The table below lists the gap between filled and empty levels and maximum shift of a host atom of 6 hafnium interstitials in crystals that contain oxygen, all calculated with PBEsol in VASP 6.6.1.

```
crystal     crystal structure                             defect  gap between filled and empty levels (eV)  max. shift of a host atom (Å)
HfZn4SiO8                 I-4  Hf interstitial, cell of 29 atoms                                      0.58                            1.8
Sc4ZrHfO10               Amm2  Hf interstitial, cell of 33 atoms                                      0.00                            0.8
HfWO5                    C2/m  Hf interstitial, cell of 29 atoms                                      0.00                            0.8
Zr3HfO8                  Pmm2  Hf interstitial, cell of 25 atoms                                      0.49                            0.3
Zr2HfTiO8                 I-4  Hf interstitial, cell of 25 atoms                                      0.14                            0.3
HfO2                   P2_1/c  Hf interstitial, cell of 25 atoms                                      0.28                            0.3
```

For these crystals, gap between filled and empty levels and maximum shift of a host atom do not follow each other in any clear way.